Listed below are 13 single layers together with their work function, net spin moment per atom and density of states near the Fermi level. These values were obtained from calculations with PBE+D3(BJ) performed in VASP.

```
crystal	work function (eV)	net moment per atom (μB)	DOS within 0.2 eV of the Fermi level (states/eV per atom)
FeCoO4	7.51	0.50	0.6
Hf2VS6	5.90	0.11	0.5
LaCeTeI2	3.81	0.25	1.4
VSbSe4	5.32	0.12	0.6
VRhGe2Te6	4.78	0.21	0.6
Mn3CrO8	7.16	0.92	0.3
Ni3CuI8	5.26	0.49	0.5
Hf2VSe6	5.43	0.13	0.5
NiPSeS2	5.04	0.38	0.4
NiPS3	5.20	0.39	0.2
Ta3VSe8	4.80	0.06	0.4
VSe2	4.96	0.18	0.5
V2CO2	5.32	0.15	0.8
```

No clear relation between the work function and the net spin moment per atom was evident in this table. The largest work function in the table was found for FeCoO4 (7.51 eV), the smallest for LaCeTeI2 (3.81 eV).